**A table of volume per atom, maximum zone-centre phonon frequency without LO shift and minimum optical phonon frequency for crystals of space group P-6m2**

For this exercise we take 7 crystals of space group P-6m2 and tabulate their volume per atom, maximum zone-centre phonon frequency without LO shift and minimum optical phonon frequency, values that were calculated with PBE+D3(BJ) using the unnamed plane-wave code.

| crystal | volume per atom (Å³) | max. phonon at Γ, no LO shift (cm⁻¹) | min. optical phonon at Γ (cm⁻¹) |
|---|---|---|---|
| AlB5P6 | 16.9 | 945.6 | -433 |
| TaNbW2Se4S4 | 19.3 | 400.9 | 15 |
| TaSeS | 20.1 | 386.7 | 20 |
| Re2Se3S | 18.3 | 360.3 | 17 |
| GaInS2 | 23.9 | 331.4 | 21 |
| NbWSe4 | 20.5 | 314.6 | 25 |
| ZrW3Se8 | 20.8 | 293.5 | 16 |

There is a general tendency for the maximum zone-centre phonon frequency without LO shift to be lower in crystals whose volume per atom is larger, even if not every pair follows it. TaNbW2Se4S4 and Re2Se3S go against this tendency. TaNbW2Se4S4 has the larger volume per atom (19.3 Å³ against 18.3 Å³), yet its maximum zone-centre phonon frequency without LO shift is higher: 400.9 cm⁻¹ against 360.3 cm⁻¹. Before reading the table further, recall the convention used for phonon frequencies. A negative value stands for an imaginary frequency, so any crystal showing one cannot be stable in the structure that was computed.